The 12 films with (010) faces that contain silicon in the table below were calculated with PBE in Quantum ESPRESSO 7.5, and for each we give the density of states near the Fermi level, work function and mean nearest-neighbour distance.

\begin{tabular}{lrrrrr}
\hline
crystal & crystal structure & film & DOS within 0.2 eV of the Fermi level (states/eV per atom) & work function (eV) & mean nearest-neighbour distance (Å) \\
\hline
ZrNiSi2(010) & Pmn2\_1 & 11.4 Å & 0.5 & 3.41 & 2.442 \\
TaW2Si2Ge(010) & – & 8 Å, Ta at the surface & 0.4 & 3.52 & 2.672 \\
TiSi(010) & Cmmm & 12.6 Å & 0.7 & 3.58 & 2.641 \\
HfSi(010) & Pnma & 7.6 Å & 0.5 & 3.60 & 2.545 \\
ZrTiSi2(010) & Pmc2\_1 & 10.4 Å & 0.7 & 3.76 & 2.525 \\
TiSiGe(010) & Imm2 & 8.7 Å & 0.4 & 4.23 & 2.663 \\
NbWSi4(010) & Cmmm & 16.1 Å & 0.4 & 4.28 & 2.591 \\
VW3Si8(010) & Immm & 7.9 Å & 0.7 & 4.41 & 2.533 \\
W2Si2GeC(010) & – & 8 Å, C at the surface & 0.5 & 4.73 & 2.305 \\
NiIrSi2(010) & Pmc2\_1 & 6.0 Å & 0.6 & 4.80 & 2.300 \\
NiSi(010) & Pmmn & 14.7 Å & 0.3 & 4.80 & 2.334 \\
Si3Sn3Se2O10(010) & – & 10 Å, Se at the surface & 0.2 & 5.20 & 1.914 \\
\hline
\end{tabular}

On the whole, the work function falls as the mean nearest-neighbour distance rises. One exception is given by TiSiGe(010) and ZrNiSi2(010): the mean nearest-neighbour distance is larger for TiSiGe(010) (2.663 Å) than for ZrNiSi2(010) (2.442 Å), while the work function is larger for TiSiGe(010) (4.23 eV) than for ZrNiSi2(010) (3.41 eV). HfSi(010) (2.545 Å) and VW3Si8(010) (2.533 Å) match closely in mean nearest-neighbour distance. Their work function, however, is 3.60 eV and 4.41 eV, respectively.